# Computed minimum direct gaps for a set of crystals that contain fluorine

Listed below are 8 crystals that contain fluorine together with their minimum direct gaps, as calculated with LDA in GPAW 26.7.0 with local orbitals. These calculations start from structures previously relaxed with PBE+D3(BJ). Only the mean atomic mass is not a calculated quantity here. It is determined by the chemical formula.

```
crystal             minimum direct gap (eV)  mean atomic mass (u)
SF4 (P2_12_12_1)                        4.5                 21.61
SeF4 (P2_12_12_1)                       4.0                 30.99
HfTiF8 (P2)                             4.6                 37.83
TeF4 (P2_12_12_1)                       3.7                 40.72
TiBr2F2 (Cmmm)                          0.5                 49.13
LiSbBr2F2 (Pmn2_1)                      2.7                 54.42
AgSbBr2F2 (Pmn2_1)                      1.7                 71.24
HfBr2F2 (Cmmm)                          2.1                 75.26
```

On the whole, the minimum direct gap is smaller in crystals whose mean atomic mass is higher, although not in every case. Compare HfBr2F2 with TiBr2F2. Although HfBr2F2 has the higher mean atomic mass (75.26 u versus 49.13 u), its minimum direct gap of 2.1 eV is larger than that of TiBr2F2, which is 0.5 eV. Averaged over the 4 crystals that contain bromine, the minimum direct gap is 1.8 eV, compared with 4.2 eV for the remaining ones.